Results for crystals of two elements: density of states near the Fermi level and shear modulus

Calculations with PBE+D3(BJ) in CP2K 2026.2 give the density of states near the Fermi level and shear modulus of 7 crystals of two elements. The table collects the results.

```
crystal,structure,DOS within 0.2 eV of the Fermi level (states/eV per atom),shear modulus (GPa)
Ag2Bi3,P-3m1,0.43,9.14
BaSi2,P6/mmm,0.51,22.19
ZnAg,CsCl type,0.24,29.11
Sn2P,I4_1/amd,0.37,29.50
InP,rock salt,0.53,41.19
LuS,rock salt,0.40,51.11
SnC,rock salt,0.47,91.97
```

In this table, the density of states near the Fermi level and the shear modulus show no clear relation. Of all entries, SnC has the highest shear modulus (91.97 GPa). At the other end stands Ag2Bi3, with 9.14 GPa.